### Density and volume per atom of crystals of space group I4/mmm that contain aluminium: calculated values

In the table, calculated values of the density and volume per atom are given for 6 crystals of space group I4/mmm that contain aluminium. The calculations were performed with GPAW 26.7.0 at the SCAN level. The mean atomic mass was determined from the formula of each crystal, not from the calculations.

```
crystal  density (g/cm³)  mean atomic mass (u)  volume per atom (Å³)
TiAl4Cu              3.3                  36.6                18.365
Al4CuMo              4.3                  44.6                17.318
Al2Ru                6.3                  51.7                13.653
Al2CoRu              7.3                  53.5                12.236
Al4CuW               5.7                  59.2                17.338
TaAl3                7.0                  65.5                15.512
```

The volume per atom and the density are found to change in opposite directions in most cases. A departure from this tendency is seen for Al4CuW and Al4CuMo. Although the volume per atom of Al4CuW (17.338 Å³) is larger than that of Al4CuMo (17.318 Å³), its density is higher, at 5.7 g/cm³ against 4.3 g/cm³. The higher density of Al4CuW compared with Al4CuMo is obtained despite its larger volume per atom. The reason is the mean atomic mass, which is 59.2 u for Al4CuW and 44.6 u for Al4CuMo. Density being mean atomic mass over volume per atom, the difference in mass decides the result. The 3 crystals that contain copper have a mean volume per atom of 17.674 Å³, while the mean for the others is 13.800 Å³. The largest volume per atom in the table is found for TiAl4Cu (18.365 Å³), and the smallest for Al2CoRu (12.236 Å³).